Listed below are 11 films with (110) faces together with their density of states near the Fermi level and work function, as calculated with rev-vdW-DF2 in CP2K 2026.2. These calculations start from structures previously relaxed with PBE.

```json
[
  {"crystal": "Zr2HfN3(110)", "crystal structure": "I4/mmm", "film": "4.6 Å", "DOS within 0.2 eV of the Fermi level (states/eV per atom)": 0.5, "work function (eV)": 2.8},
  {"crystal": "ZrN(110)", "crystal structure": "rock salt", "film": "11.4 Å", "DOS within 0.2 eV of the Fermi level (states/eV per atom)": 0.4, "work function (eV)": 3.1},
  {"crystal": "NaLi2Ga2AgH4(110)", "crystal structure": "–", "film": "8 Å, Ag at the surface", "DOS within 0.2 eV of the Fermi level (states/eV per atom)": 0.1, "work function (eV)": 3.6},
  {"crystal": "TiSi2(110)", "crystal structure": "Cmcm", "film": "10.3 Å", "DOS within 0.2 eV of the Fermi level (states/eV per atom)": 0.5, "work function (eV)": 3.7},
  {"crystal": "HfTiSi4(110)", "crystal structure": "F222", "film": "4.3 Å", "DOS within 0.2 eV of the Fermi level (states/eV per atom)": 0.5, "work function (eV)": 3.9},
  {"crystal": "Mg2ZnPd(110)", "crystal structure": "Heusler", "film": "11.4 Å", "DOS within 0.2 eV of the Fermi level (states/eV per atom)": 0.4, "work function (eV)": 4.1},
  {"crystal": "TiTa(110)", "crystal structure": "CsCl type", "film": "4.6 Å", "DOS within 0.2 eV of the Fermi level (states/eV per atom)": 1.5, "work function (eV)": 4.4},
  {"crystal": "MgAlAg2(110)", "crystal structure": "Heusler", "film": "6.9 Å", "DOS within 0.2 eV of the Fermi level (states/eV per atom)": 0.4, "work function (eV)": 4.5},
  {"crystal": "TiNbSi4(110)", "crystal structure": "F222", "film": "8.4 Å", "DOS within 0.2 eV of the Fermi level (states/eV per atom)": 0.5, "work function (eV)": 4.5},
  {"crystal": "TiWSi4(110)", "crystal structure": "F222", "film": "6.1 Å", "DOS within 0.2 eV of the Fermi level (states/eV per atom)": 0.6, "work function (eV)": 4.5},
  {"crystal": "Al2CuIr(110)", "crystal structure": "Cmme", "film": "8.7 Å", "DOS within 0.2 eV of the Fermi level (states/eV per atom)": 0.4, "work function (eV)": 5.0}
]
```

Of the crystals in the table, Al2CuIr(110) has the largest work function, at 5.0 eV, and Zr2HfN3(110) the smallest, at 2.8 eV. In this table, the density of states near the Fermi level and the work function show no clear relation to each other.